Comparing films with (010) faces by density of states near the Fermi level, surface energy, mean nearest-neighbour distance and work function

Each row of the table is one of 15 films with (010) faces, with its density of states near the Fermi level, surface energy, mean nearest-neighbour distance and work function as obtained from LDA calculations in GPAW.

```
crystal	crystal structure	film	DOS within 0.2 eV of the Fermi level (states/eV per atom)	surface energy (J/m²)	mean nearest-neighbour distance (Å)	work function (eV)
NiGe(010)	Pnma	3.4 Å	0.773	1.6	2.33	5.1
WMo2(010)	Cmmm	6.6 Å	0.844	3.5	2.63	5.1
NiPtGe2(010)	Pmc2_1	11.9 Å	0.496	2.1	2.37	5.0
Ni2SiGe(010)	P2_1/m	6.7 Å	0.394	2.0	2.25	5.0
TiMo(010)	Cmmm	11.5 Å	1.128	2.5	2.61	4.9
TiVSi4(010)	Amm2	6.9 Å	0.528	2.1	2.42	4.7
W3Si4Ge2(010)	C2/m	6.8 Å	0.706	2.4	2.52	4.6
TiNbO4(010)	Cmmm	13.4 Å	0.570	0.8	1.93	4.5
TaSiGe(010)	Fdd2	6.5 Å	0.713	2.3	2.60	4.5
TiSi(010)	Pnma	7.2 Å	0.692	2.3	2.42	4.2
TiSiGe(010)	Fdd2	8.5 Å	0.848	2.1	2.53	4.1
ZrTiSi2(010)	Pmc2_1	10.2 Å	0.708	2.6	2.49	4.0
LiMg2Sn(010)	Cm	8.3 Å	0.219	0.6	2.87	3.8
CaHfPt2(010)	Amm2	10.1 Å	0.658	1.5	2.69	3.7
CaSn(010)	Cmcm	11.3 Å	0.470	0.5	3.04	2.7
```

Across most of the table, the crystals with a higher density of states near the Fermi level are also the ones with a higher surface energy. TiSi(010) and NiGe(010) are one counterexample. The density of states near the Fermi level of NiGe(010) (0.773 states/eV per atom) is higher than that of TiSi(010) (0.692 states/eV per atom), but the surface energy of NiGe(010) (1.6 J/m²) is lower than that of TiSi(010) (2.3 J/m²). The highest surface energy in the table belongs to WMo2(010) (3.5 J/m²), and the lowest to CaSn(010) (0.5 J/m²).